Every value in the table below is a calculated one: the unnamed code was used with PBE to obtain the density, shear modulus and bulk modulus of 12 crystals that contain oxygen.

| crystal | density (g/cm³) | shear modulus (GPa) | bulk modulus (GPa) |
|---|---|---|---|
| Ti2Sn3O10 (Cmmm) | 5.7 | 93.5 | 186.75 |
| ScNbO4 (Cmmm) | 4.6 | 90.5 | 182.59 |
| HfGeO4 (I4_1/a) | 8.2 | 89.7 | 210.54 |
| TiNiO3 (R-3) | 5.0 | 79.1 | 180.36 |
| MgZnGe2O6 (R3) | 5.4 | 73.0 | 158.47 |
| ScAl2GaO6 (P2_1/c) | 4.3 | 41.7 | 165.81 |
| SiO2 (P3_221) | 2.5 | 41.6 | 31.19 |
| ZrO2 (I4_1/amd) | 4.7 | 39.8 | 172.51 |
| ZnCdO2 (P-4m2) | 6.0 | 27.0 | 108.78 |
| SiGeO4 (I-4) | 2.9 | 24.5 | 28.49 |
| BaCuAgO2 (C2/c) | 6.3 | 18.7 | 59.51 |
| PbSO4 (Pmn2_1) | 5.3 | 16.9 | 31.14 |

HfGeO4 stands out with the highest bulk modulus in the table (210.54 GPa), while the lowest bulk modulus belongs to SiGeO4 (28.49 GPa). If you sort the table by bulk modulus, you will find that a higher bulk modulus generally means a higher shear modulus.

One exception is worth pointing out: ZrO2 has a higher bulk modulus than MgZnGe2O6 (172.51 GPa against 158.47 GPa), but its shear modulus is lower, 39.8 GPa compared with 73.0 GPa. ZnCdO2 and SiO2 likewise do not follow this pattern. With 108.78 GPa, ZnCdO2 has a higher bulk modulus than SiO2, which has 31.19 GPa, but the shear modulus of ZnCdO2 (27.0 GPa) is lower than that of SiO2 (41.6 GPa).

PBE usually gives volumes slightly larger than measured, and so densities that are slightly too low.